# Results for crystals that contain magnesium, maximum zone-centre phonon frequency without LO shift, mean nearest-neighbour distance and band gap

Here are calculated values for 8 crystals that contain magnesium, covering maximum zone-centre phonon frequency without LO shift, mean nearest-neighbour distance and band gap, obtained with rVV10 using VASP 6.6.1.

```
crystal      structure  max. phonon at Γ, no LO shift (cm⁻¹)  mean nearest-neighbour distance (Å)  band gap (eV)
MgAl2Se4          R-3m                                 449.2                               2.4322          0.822
MgAg         CsCl type                                 196.2                               2.8914          0.000
MgPd         CsCl type                                 231.4                               2.7704          0.000
MgGa2Se4          R-3m                                 297.1                               2.4649          0.000
MgSc2Se4          R-3m                                 341.8                               2.5721          1.407
Mg2Al2Se5        P-3m1                                 445.8                               2.4972          0.900
Mg3BN3          P4/mmm                                1713.5                               1.7636          0.235
MgS        zinc blende                                 327.3                               2.4608          3.231
```

There is a general tendency for the mean nearest-neighbour distance to be smaller where the maximum zone-centre phonon frequency without LO shift is higher, with some exceptions. The trend breaks for MgSc2Se4 relative to MgGa2Se4, where a higher maximum zone-centre phonon frequency without LO shift (341.8 cm⁻¹ rather than 297.1 cm⁻¹) comes with a mean nearest-neighbour distance that is larger, namely 2.5721 Å rather than 2.4649 Å.